Computed Young's modulus and Debye temperature of crystals that contain indium

We compute the Young's modulus and Debye temperature of 12 crystals that contain indium with SevenNet-l3i5, using SevenNet, and collect the results in the table.

\begin{tabular}{lrrr}
\hline
crystal & structure & Young's modulus (GPa) & elastic Debye temperature (K) \\
\hline
Al2GaInSbP3 & P1 & 85.21 & 337 \\
ScInO3 & R3c & 170.69 & 492 \\
Ti3InN4 & Pm-3m & 307.01 & 659 \\
AlInO3 & R-3c & 163.33 & 484 \\
InAs & rock salt & 57.43 & 209 \\
ScInN2 & Pmm2 & 236.44 & 549 \\
AlGa3In2Sb3As3 & P1 & 54.53 & 220 \\
GaIn3N4 & P-43m & 148.63 & 397 \\
LuAl4In3O12 & R3 & 231.16 & 568 \\
RbKIn2B2P4H2O18 & P1 & 72.16 & 408 \\
Sc5InN6 & Cmmm & 304.53 & 720 \\
GaInSb2 & R-3m & 36.39 & 159 \\
\hline
\end{tabular}

A higher Debye temperature tends to go with a higher Young's modulus in this set. One exception involves AlGa3In2Sb3As3 and InAs. The Debye temperature of AlGa3In2Sb3As3 is higher (220 K against 209 K), but its Young's modulus is lower (54.53 GPa against 57.43 GPa).

Ti3InN4 shows the highest Young's modulus in the table (307.01 GPa), while GaInSb2 shows the lowest (36.39 GPa). The mean Young's modulus reaches 249.15 GPa among the 4 crystals that contain nitrogen and 108.86 GPa among the rest.

The calculations do not tell whether each of these crystals can actually be made. Some of them exist only on paper.